This table gives electron affinity and ionisation energy for 6 films that contain hafnium. None of these values are measured. They come from TPSS calculations carried out in VASP 6.6.1. The crystal structures had been relaxed with PBEsol before these calculations.

```json
[
  {"crystal": "HfTiO4(100)", "crystal structure": "Pmn2_1", "film": "3.9 Å", "electron affinity (eV)": 3.162, "ionisation energy (eV)": 7.6},
  {"crystal": "HfO2(001)", "crystal structure": "P2_1/c", "film": "7.8 Å", "electron affinity (eV)": 2.658, "ionisation energy (eV)": 7.2},
  {"crystal": "Hf3Se2O4(101)", "crystal structure": "–", "film": "9 Å, Se at the surface", "electron affinity (eV)": 4.479, "ionisation energy (eV)": 5.9},
  {"crystal": "ZrHfO4(110)", "crystal structure": "I4_1/a", "film": "7.1 Å", "electron affinity (eV)": 2.087, "ionisation energy (eV)": 5.8},
  {"crystal": "Y2HfGeO7(010)", "crystal structure": "Cm", "film": "13.9 Å", "electron affinity (eV)": 1.687, "ionisation energy (eV)": 5.6},
  {"crystal": "HfTiTeO3(001)", "crystal structure": "–", "film": "7 Å, Te at the surface", "electron affinity (eV)": 4.589, "ionisation energy (eV)": 5.1}
]
```

Looking at the electron affinity column, the largest value is 4.589 eV for HfTiTeO3(001) and the smallest is 1.687 eV for Y2HfGeO7(010). For this set of crystals, the ionisation energy does not follow the electron affinity in any obvious way.